How crystals of three elements compare in Poisson's ratio and shear modulus

For 11 crystals of three elements, we calculated the Poisson's ratio and shear modulus. The calculations used PET-OMat-S and were carried out in UPET.

| crystal | structure | Poisson's ratio | shear modulus (GPa) |
|---|---|---|---|
| Ga2AsP | P-4m2 | 0.23 | 42.43 |
| MnFeCo | Cmme | 0.25 | 78.34 |
| FeCo6Pd | Pmm2 | 0.26 | 89.05 |
| ZrHfN2 | P4/nmm | 0.27 | 132.29 |
| Lu2BiSb | R-3m | 0.27 | 29.40 |
| In5Fe6Pb | Immm | 0.30 | 35.32 |
| CuAgRh | P3m1 | 0.34 | 53.95 |
| Co2RuSi6 | I4/mmm | 0.34 | 57.75 |
| V2Zn5Pt | C222 | 0.34 | 42.97 |
| TiV3W8 | P-4m2 | 0.34 | 73.04 |
| VWN2 | P4/mmm | 0.43 | 50.74 |

For this set of crystals, the shear modulus does not track the Poisson's ratio. At the top of the shear modulus scale sits ZrHfN2, with 132.29 GPa. At the bottom sits Lu2BiSb, with 29.40 GPa.